For 11 crystals of space group R3c, the band gaps were calculated with SCAN. The calculations were run in VASP, and the results are collected in the table. The calculations were done on structures that had previously been relaxed with r2SCAN. Unlike the other columns, the mean atomic mass follows directly from the formula.

| crystal | mean atomic mass (u) | band gap (eV) |
|---|---|---|
| MgZrO3 | 32.71 | 5.291 |
| ZnGeO3 | 37.20 | 2.264 |
| ScAlO3 | 23.99 | 5.232 |
| BiFeO3 | 62.56 | 1.807 |
| GaFeO3 | 34.71 | 1.075 |
| MgSiO3 | 20.08 | 6.354 |
| AlFeO3 | 26.16 | 1.119 |
| InFeO3 | 43.73 | 1.040 |
| MgTiO3 | 24.03 | 3.911 |
| AgNbO3 | 49.75 | 2.338 |
| GaInS3 | 56.14 | 0.737 |

Band gap and mean atomic mass tend to run in opposite directions: where the band gap is larger, the mean atomic mass is mostly lower. BiFeO3 and InFeO3 go against this. Although the band gap of BiFeO3 (1.807 eV) is larger than that of InFeO3 (1.040 eV), a higher mean atomic mass is obtained for BiFeO3: 62.56 u against 43.73 u. The 3 crystals that contain magnesium have a mean band gap of 5.185 eV, the others one of 1.952 eV.